## Computed formation energy and mean nearest-neighbour distance of crystals of space group P6_322

r2SCAN calculations in the unnamed code supplied the formation energy and mean nearest-neighbour distance of the 11 crystals of space group P6_322 in the following table. Unlike the other quantities, the mean atomic mass requires no calculation beyond the formula.

\begin{tabular}{lrrr}
\hline
crystal & formation energy (eV/atom) & mean atomic mass (u) & mean nearest-neighbour distance (Å) \\
\hline
BaAl2O4 & -3.325 & 36.5 & 1.9098 \\
SiO2 & -3.009 & 20.0 & 1.6064 \\
BaGa2O4 & -2.426 & 48.7 & 1.9790 \\
Zr3N & -1.051 & 71.9 & 2.2670 \\
RuO3 & -0.827 & 37.3 & 1.8803 \\
Mg3N & -0.295 & 21.7 & 2.1665 \\
MgNi2Te3 & -0.249 & 87.4 & 2.7286 \\
NbAl5 & -0.233 & 38.0 & 2.7908 \\
Al5W & -0.186 & 53.1 & 2.7378 \\
TaAl5 & -0.185 & 52.6 & 2.7810 \\
W3N & -0.035 & 141.4 & 2.0928 \\
\hline
\end{tabular}

The highest formation energy belongs to W3N (-0.035 eV/atom) and the lowest to BaAl2O4 (-3.325 eV/atom). Sorting the table by formation energy shows the mean nearest-neighbour distance increasing for the most part. W3N and MgNi2Te3 do not fit the pattern. With -0.035 eV/atom, W3N has a higher formation energy than MgNi2Te3 with -0.249 eV/atom, yet the mean nearest-neighbour distance of W3N (2.0928 Å) is smaller than that of MgNi2Te3 (2.7286 Å). The same holds for RuO3 relative to BaGa2O4. Its formation energy is higher (-0.827 eV/atom against -2.426 eV/atom), while its mean nearest-neighbour distance is smaller (1.8803 Å against 1.9790 Å). For the 4 crystals that contain oxygen, the mean formation energy comes to -2.397 eV/atom. The remaining crystals average -0.319 eV/atom.